Listed below are 12 elemental crystals together with their volume per atom and density, as calculated with revPBE+D4 using VASP.

| crystal | volume per atom (Å³) | density (g/cm³) |
|---|---|---|
| Pb (bcc) | 30.3 | 11.4 |
| Ge (Cmcm) | 18.2 | 6.6 |
| P (Cmce) | 15.8 | 3.2 |
| Al (hcp) | 15.7 | 2.9 |
| Mg (P6_3/mmc) | 23.1 | 1.8 |
| Re (hcp) | 14.6 | 21.1 |
| Ga (C2/c) | 17.5 | 6.6 |
| I (Fmmm) | 36.2 | 5.8 |
| In (hcp) | 26.3 | 7.3 |
| Ge (I4_1/amd) | 18.3 | 6.6 |
| W (bcc) | 15.8 | 19.3 |
| Sb (Pm-3m) | 28.5 | 7.1 |

The volume per atom ranges from 14.6 Å³ for Re to 36.2 Å³ for I. No clear trend connects the volume per atom with the density among these crystals.

A crystal's density follows from two quantities: the mean atomic mass and the volume per atom. Dividing the first, in u, by the second, in Å³, and multiplying by 1.6605 yields g/cm³. Al and W differ little in volume per atom (15.7 Å³ and 15.8 Å³) but markedly in density (2.9 g/cm³ and 19.3 g/cm³).